Below, the table shows the maximum shift of a host atom and density of states near the Fermi level of 9 point defects in crystals that contain titanium, as we calculate them with PBEsol in VASP.

```
crystal     crystal structure                                              defect  max. shift of a host atom (Å)  DOS within 0.4 eV of the Fermi level (states/eV per atom)
Ti                        fcc                   Ti interstitial, cell of 28 atoms                           0.30                                                       1.52
Ti2Mo2CN                I-4m2                         N vacancy, cell of 29 atoms                           0.05                                                       0.71
TiOsP                   P-62m                        Os vacancy, cell of 26 atoms                           0.19                                                       0.61
TiTaNb2C2                P3m1                        Ti vacancy, cell of 23 atoms                           0.08                                                       0.57
Na2Ti2Sb2O             I4/mmm                   Sb interstitial, cell of 36 atoms                           0.79                                                       0.46
TiNbAlC                 P-3m1                   Ti interstitial, cell of 33 atoms                           2.52                                                       0.45
HfTiSi4                  F222  Ti-on-Si antisite (10-fold site), cell of 36 atoms                           0.19                                                       0.41
SrTiCuH6                F-43m                 Ti-on-Sr antisite, cell of 36 atoms                           0.32                                                       0.32
TiCoNiSi6                P3m1                 Ni-on-Co antisite, cell of 36 atoms                           0.03                                                       0.27
```

The density of states near the Fermi level does not follow the maximum shift of a host atom in any clear way here.